The table holds calculated density, effective hole mass, minimum direct gap and mean nearest-neighbour distance of 7 crystals of four elements. Method: SCAN. Program: GPAW.

```
crystal	density (g/cm³)	hole mass (mₑ)	minimum direct gap (eV)	mean nearest-neighbour distance (Å)
ScCdPS (R3m)	3.60	1.79	2.47	2.492
Sc2BeP2S (P-6m2)	2.52	0.43	1.51	2.309
MgPb2SeS2 (I4/mmm)	6.52	0.40	1.47	2.708
Cs2AgAsCl6 (Fm-3m)	3.90	0.40	2.55	2.761
BaTaNO2 (P4/mmm)	8.78	0.30	0.63	2.220
CaTaNO2 (P4/mmm)	6.99	0.30	0.78	2.152
Al2GaInSb4 (Cm)	5.00	0.10	0.55	2.668
```

Where the effective hole mass is larger, the minimum direct gap is mostly larger too. Compare Sc2BeP2S and Cs2AgAsCl6. For Sc2BeP2S, the effective hole mass is 0.43 mₑ, for Cs2AgAsCl6 it is 0.40 mₑ. So the effective hole mass of Sc2BeP2S is larger. But the minimum direct gap of Sc2BeP2S, 1.51 eV, is smaller than that of Cs2AgAsCl6, 2.55 eV. Split the table by whether the crystals contain sulfur. The 3 that do have a mean effective hole mass of 0.87 mₑ. The others have a mean of 0.28 mₑ.